Calculations with PBE+D3(BJ) in GPAW give the minimum direct gap, density and mean nearest-neighbour distance for the 11 crystals that contain gallium in the table below.

```
crystal            minimum direct gap (eV)  density (g/cm³)  mean nearest-neighbour distance (Å)
GaAlP2 (P-4m2)                         1.7            3.215                                 2.37
GaBP2 (P3m1)                           0.9            3.740                                 2.08
AlGaSe3 (Pmn2_1)                       0.6            4.291                                 2.38
Ga3AsP2 (P3m1)                         1.1            4.462                                 2.39
Ga2SeS (C2/m)                          1.2            4.472                                 2.39
Ga3SbAsP (Cm)                          0.3            5.042                                 2.44
GaInSe3 (R3m)                          0.4            5.513                                 2.52
LuGaAsP (Pmm2)                         0.7            5.636                                 2.50
GaN (zinc blende)                      1.6            5.819                                 1.98
GaCuO2 (P6_3/mmc)                      1.5            6.054                                 1.91
GaN (NiAs type)                        1.5            7.045                                 2.15
```

On the whole, the mean nearest-neighbour distance is smaller where the minimum direct gap is larger, although this is a tendency and not a strict rule. GaAlP2 and GaCuO2 go against this. Although GaAlP2 has the larger minimum direct gap of the two (1.7 eV and 1.5 eV), its mean nearest-neighbour distance of 2.37 Å is larger than the 1.91 Å of GaCuO2. A further exception is found for Ga2SeS and GaBP2. The minimum direct gap of Ga2SeS is larger (1.2 eV against 0.9 eV), but its mean nearest-neighbour distance of 2.39 Å is larger than the 2.08 Å of GaBP2. If we take the 3 crystals that contain arsenic, their minimum direct gap averages 0.7 eV. For the rest of the table the average is 1.2 eV. Of all the crystals in the table, GaAlP2 has the largest minimum direct gap, 1.7 eV, and Ga3SbAsP the smallest, 0.3 eV.